Computed c-axis product of resistivity and mean free path, Drude plasma energy and minimum optical phonon frequency of selected crystals that contain palladium

This table collects calculated c-axis product of resistivity and mean free path, Drude plasma energy and minimum optical phonon frequency for 13 crystals that contain palladium. The calculations were carried out in the unnamed plane-wave code with PBEsol.

```
crystal,c-axis product of resistivity and mean free path (×10⁻¹⁶ Ω m²),Drude plasma energy (eV),min. optical phonon at Γ (cm⁻¹)
InAu2Pd (I-4m2),8.0,7.151,83
GaAuPdSb (P3m1),14.0,6.186,67
PdSn (NiAs type),14.2,7.318,110
InAuPd2 (P-3m1),14.2,5.939,67
Pd2BC2 (I4/mmm),16.3,4.847,-43
In2AuPd2 (P3m1),17.1,6.408,70
CuAuPd2Sn2 (P-3m1),17.3,6.322,26
Ti3Pd2 (I4/mmm),17.4,3.714,118
V3Pd2 (I4/mmm),17.9,4.566,103
GaAuPd2Sn (P3m1),19.6,5.989,51
AgAuPd2Sn2 (P-3m1),21.1,5.984,38
Pd2W (I4/mmm),30.6,2.004,110
VPdSi (P4/nmm),30.8,4.043,129
```

VPdSi comes out with the largest c-axis product of resistivity and mean free path in the table, 30.8 ×10⁻¹⁶ Ω m², whilst InAu2Pd has the smallest c-axis product of resistivity and mean free path, 8.0 ×10⁻¹⁶ Ω m². In most cases a larger c-axis product of resistivity and mean free path goes with a lower Drude plasma energy. CuAuPd2Sn2 and InAuPd2 are a case where the tendency fails, since CuAuPd2Sn2 has the larger c-axis product of resistivity and mean free path (17.3 ×10⁻¹⁶ Ω m² compared with 14.2 ×10⁻¹⁶ Ω m²) but a Drude plasma energy that is higher (6.322 eV compared with 5.939 eV). Averaged over the 3 crystals that contain indium, the c-axis product of resistivity and mean free path is 13.1 ×10⁻¹⁶ Ω m², compared with 19.9 ×10⁻¹⁶ Ω m² for the rest. In the table above, a negative phonon frequency is used to denote an imaginary frequency, which indicates that the structure is not stable in this form.